**Computed density of states near the Fermi level and mean nearest-neighbour distance of crystals that contain nitrogen**

The density of states near the Fermi level and mean nearest-neighbour distance given here for 13 crystals that contain nitrogen came from SOGGA calculations run in VASP.

| crystal | DOS within 0.2 eV of the Fermi level (states/eV per atom) | mean nearest-neighbour distance (Å) |
|---|---|---|
| Ti4CN2 (I-4m2) | 0.648 | 2.0560 |
| Zr4CN2 (I-4m2) | 0.601 | 2.2428 |
| Hf4CN2 (I-4m2) | 0.552 | 2.2164 |
| Nb4CN2 (I-4m2) | 0.460 | 2.1456 |
| Ta2Nb2CN (P3m1) | 0.373 | 2.1596 |
| ZrNb2CN2 (Imm2) | 0.326 | 2.1917 |
| Hf3AlN2 (Immm) | 0.294 | 2.2315 |
| ZrHf2CN2 (Imm2) | 0.260 | 2.2497 |
| Hf3BN2 (Immm) | 0.237 | 2.2790 |
| AlGa2AsN2 (P3m1) | 0.177 | 2.0075 |
| Ga2SbAsN2 (P3m1) | 0.150 | 2.1330 |
| NbN (WC type) | 0.123 | 2.2099 |
| Ga2InAsN2 (P3m1) | 0.121 | 2.0889 |

No clear connection between the density of states near the Fermi level and the mean nearest-neighbour distance appeared in these data. The series Ti4CN2 2.0560 Å, Zr4CN2 2.2428 Å, Hf4CN2 2.2164 Å differed in only one element, taken from successive rows of one group, yet its mean nearest-neighbour distance followed no single direction.